Calculated gap between filled and empty levels and change in volume per atom of caesium-doped crystals

Here we look at 10 caesium-doped crystals. For each one, the gap between filled and empty levels and change in volume per atom were calculated with r2SCAN, using the unnamed code.

```
crystal     crystal structure                      defect  gap between filled and empty levels (eV)  change in volume (%)
K3TaO8                  I-42m  Cs-doped, cell of 24 atoms                                       3.9                 4.659
KSn2Cl5                I4/mcm  Cs-doped, cell of 32 atoms                                       3.2                 3.185
KNaMg2F6               P4/mmm  Cs-doped, cell of 40 atoms                                       7.6                 2.303
RbCOF3                 P2_1/c  Cs-doped, cell of 48 atoms                                       7.1                 2.182
K2Ge2Pb2O7                P-3  Cs-doped, cell of 39 atoms                                       3.6                 2.167
K2Na3Br5               I4/mmm  Cs-doped, cell of 50 atoms                                       4.8                 1.986
BaTiO3                   Amm2  Cs-doped, cell of 40 atoms                                       0.0                 1.747
Ba4Zr3O10              I4/mmm  Cs-doped, cell of 34 atoms                                       0.0                 1.370
BaYAgTe3                 Cmcm  Cs-doped, cell of 36 atoms                                       0.0                 1.093
Ba2ZrO4                I4/mmm  Cs-doped, cell of 35 atoms                                       0.0                 1.082
```

Cs-doped RbCOF3 and Cs-doped K2Ge2Pb2O7 have nearly the same change in volume per atom (2.182 % and 2.167 %), but their gap between filled and empty levels differs clearly: 7.1 eV against 3.6 eV. The change in volume per atom and the gap between filled and empty levels tend to rise together in this table, although not without exception. Not every pair follows this. The gap between filled and empty levels of Cs-doped KSn2Cl5 (3.2 eV) is smaller than that of Cs-doped K2Na3Br5 (4.8 eV), even though Cs-doped KSn2Cl5 has a larger change in volume per atom, 3.185 % against 1.986 %. Comparing Cs-doped K3TaO8 with Cs-doped KNaMg2F6 gives another counter-example. Of the two, Cs-doped K3TaO8 has the larger change in volume per atom, 4.659 % rather than 2.303 %, and yet the gap between filled and empty levels of Cs-doped K3TaO8, 3.9 eV, is smaller than the 7.6 eV found for Cs-doped KNaMg2F6. Splitting the table in two is useful here: the 4 crystals that contain barium average 0.0 eV in gap between filled and empty levels, and the others average 5.0 eV.